The table below gives calculated values of the surface energy and mean nearest-neighbour distance for 11 films that contain lanthanum. All calculations used MACE-MPA-0 as implemented in MACE 0.3.16.

```
crystal,crystal structure,film,surface energy (J/m²),mean nearest-neighbour distance (Å)
LaBiS3(11-20),P3m1,4.6 Å,0.27,2.68
La2SbTe3(100),P4/nmm,4.4 Å,0.47,3.11
LaSb(001),rock salt,19.4 Å,0.47,3.24
LaScTe(100),P4/nmm,11.1 Å,0.73,3.10
LaY3P4(100),I4/mmm,14.4 Å,0.73,2.82
LaTiTaO6(11-20),P312,5.3 Å,0.79,1.92
LaSe(110),rock salt,4.3 Å,0.83,2.91
LaCoAgGe2(100),I-4m2,4.2 Å,0.92,2.48
LaNiBP(100),P4/nmm,12.1 Å,0.99,2.18
LaNiBN(100),P4/nmm,3.8 Å,1.21,1.80
LaOs2Si2(100),I4/mmm,6.3 Å,1.93,2.54
```

A higher surface energy mostly goes together with a smaller mean nearest-neighbour distance. For LaScTe(100) and LaBiS3(11-20), the trend does not hold: the surface energy is 0.73 J/m² for LaScTe(100) and 0.27 J/m² for LaBiS3(11-20), whereas the mean nearest-neighbour distance is 3.10 Å and 2.68 Å, respectively, so the mean nearest-neighbour distance of LaScTe(100) is larger. In LaOs2Si2(100) and LaTiTaO6(11-20) we find one more exception: LaOs2Si2(100) has the higher surface energy (1.93 J/m² vs. 0.79 J/m²), while its mean nearest-neighbour distance is larger (2.54 Å vs. 1.92 Å). At 3.24 Å, the mean nearest-neighbour distance of LaSb(001) is the largest in the table. That of LaNiBN(100), 1.80 Å, is the smallest.